### Band gap and electron affinity of films that contain tin

This page collects band gap and electron affinity for 10 films that contain tin. All values come from HSEsol calculations in VASP. A relaxation with PBE provides the crystal structures for these calculations.

| crystal | crystal structure | film | band gap (eV) | electron affinity (eV) |
|---|---|---|---|---|
| ZnSnAs2(11-20) | P3m1 | 6.3 Å | 0.503 | 5.1 |
| GeSnSb2Te5(010) | Cm | 12.4 Å | 0.786 | 4.1 |
| SiGeSn(010) | Cm | 4.2 Å, H-capped | 2.558 | 2.9 |
| Zr2Sn3O10(110) | – | 7 Å, Zr at the surface | 3.306 | 3.8 |
| GeSn2Te2Se(11-20) | P3m1 | 6.5 Å | 0.934 | 4.2 |
| Cu2SnS3(010) | Cc | 17.4 Å | 0.737 | 4.9 |
| PbSnS2(11-20) | R-3m | 8.4 Å | 1.661 | 3.3 |
| SnS(110) | Pnma | 5.7 Å | 1.426 | 4.3 |
| SnPb4SeS4(100) | I4mm | 6.4 Å | 0.835 | 4.0 |
| Sn2PbS3(10-10) | P-3m1 | 14.5 Å | 1.166 | 4.0 |

Crystals with a larger electron affinity mostly have a smaller band gap. One departure is seen for SnS(110), whose electron affinity of 4.3 eV is larger than the 4.0 eV of SnPb4SeS4(100), while its band gap of 1.426 eV is larger than the 0.835 eV of SnPb4SeS4(100). Zr2Sn3O10(110) shows the largest band gap in the table, at 3.306 eV, while ZnSnAs2(11-20) has the smallest, at 0.503 eV.